## Degree of spin polarisation near the Fermi level, volume per atom and net spin moment per atom across crystals of space group C2/m

For each of 17 crystals of space group C2/m, we calculated the degree of spin polarisation near the Fermi level, volume per atom and net spin moment per atom with PBE, using GPAW 26.7.0.

| crystal | degree of spin polarisation (%) | volume per atom (Å³) | net moment per atom (μB) |
|---|---|---|---|
| FeAu3 | 62.28 | 16.93 | 0.781 |
| CrGa8W | 12.70 | 15.87 | 0.172 |
| CrAl8W | 7.53 | 15.11 | 0.101 |
| LaYCo4P4 | 1.45 | 14.71 | 0.299 |
| CoCu2Ag | 60.35 | 13.32 | 0.398 |
| MnNi2Pt | 47.37 | 12.92 | 1.276 |
| CoRh | 8.72 | 12.77 | 1.086 |
| Co2Cu4Ag | 63.50 | 12.63 | 0.472 |
| FeNi2Pt | 71.99 | 12.57 | 1.125 |
| Co3Pd | 72.41 | 12.22 | 1.392 |
| La2AlRuO6 | 93.54 | 11.95 | 0.100 |
| MnFeNi2 | 6.35 | 11.26 | 1.354 |
| Co3Cu | 68.04 | 11.22 | 1.240 |
| Sc2CoRuO6 | 94.60 | 11.04 | 0.300 |
| Mn4AlGaC4 | 46.29 | 10.53 | 0.919 |
| Mn4AlGaB4 | 35.76 | 9.22 | 0.168 |
| MnFeB8 | 24.39 | 7.35 | 0.049 |

Set against the net spin moment per atom, the degree of spin polarisation near the Fermi level of these crystals shows no evident trend. MnFeB8 and Co3Pd mark the lower and upper limits of the net spin moment per atom, with 0.049 μB and 1.392 μB respectively. CrAl8W and La2AlRuO6 have nearly the same net spin moment per atom (0.101 μB and 0.100 μB), but their degree of spin polarisation near the Fermi level differs clearly: 7.53 % against 93.54 %.